Table below has 9 crystals of space group Im-3m. Columns: bulk modulus, Young's modulus and density. All values calculated with PET-OMat-S in UPET.

| crystal | bulk modulus (GPa) | Young's modulus (GPa) | density (g/cm³) |
|---|---|---|---|
| Al12Cu3Pt | 106.2 | 57.5 | 4.900 |
| HfGa4 | 47.7 | 49.1 | 6.261 |
| Al4Ni3Ru | 171.3 | 206.4 | 6.423 |
| Ti4Co3Ni | 151.0 | 106.2 | 6.668 |
| Zr4Ni7Ge6 | 153.5 | 160.5 | 8.048 |
| Fe4Co3Ni | 167.4 | 120.6 | 8.300 |
| Fe4Co3Pd | 169.5 | 97.6 | 8.595 |
| Fe4Co3Pt | 161.9 | 120.4 | 10.044 |
| Ta3Mo5 | 229.8 | 208.1 | 12.797 |

Trend: higher Young's modulus, higher bulk modulus. It holds for most rows, not all. Zr4Ni7Ge6 and Fe4Co3Pd go against this. Young's modulus: 160.5 GPa for Zr4Ni7Ge6, 97.6 GPa for Fe4Co3Pd. Bulk modulus: 153.5 GPa for Zr4Ni7Ge6, 169.5 GPa for Fe4Co3Pd. So Zr4Ni7Ge6 has the higher Young's modulus but the lower bulk modulus. Young's modulus along one group of the periodic table: Fe4Co3Ni 120.6 GPa, Fe4Co3Pd 97.6 GPa, Fe4Co3Pt 120.4 GPa. No steady direction. Largest value of Young's modulus is for Ta3Mo5 (208.1 GPa). Smallest is for HfGa4 (49.1 GPa).